Summary of density, mean nearest-neighbour distance and density of states near the Fermi level for crystals of space group P6/mmm that contain carbon

Calculations with r2SCAN in the unnamed code were carried out for 8 crystals of space group P6/mmm that contain carbon, and the resulting density, mean nearest-neighbour distance and density of states near the Fermi level are collected below. Unlike the other values, the mean atomic mass was not calculated but taken from the formula.

```
crystal  density (g/cm³)  mean nearest-neighbour distance (Å)  mean atomic mass (u)  DOS within 0.2 eV of the Fermi level (states/eV per atom)
TaC2               12.42                               2.0470                  68.3                                                        0.4
NbC2                7.13                               2.0296                  39.0                                                        0.4
ZrC2                6.49                               2.0665                  38.4                                                        0.3
TiC2                5.06                               1.8450                  24.0                                                        0.3
ScC2                4.57                               1.8898                  23.0                                                        0.3
CuC6                3.55                               1.5677                  19.4                                                        0.3
AgC6                3.07                               1.7007                  25.7                                                        0.1
LiC6                2.23                               1.5613                  11.3                                                        0.2
```

Of the crystals listed, TaC2 has the highest density, at 12.42 g/cm³, and LiC6 the lowest, at 2.23 g/cm³. Crystals with a higher density tend to have a higher density of states near the Fermi level as well, though not without exceptions. The tendency does not hold for AgC6 compared with LiC6. With density values of 3.07 g/cm³ and 2.23 g/cm³, their densities of states near the Fermi level are 0.1 states/eV per atom and 0.2 states/eV per atom, so the density of states near the Fermi level of AgC6 is lower.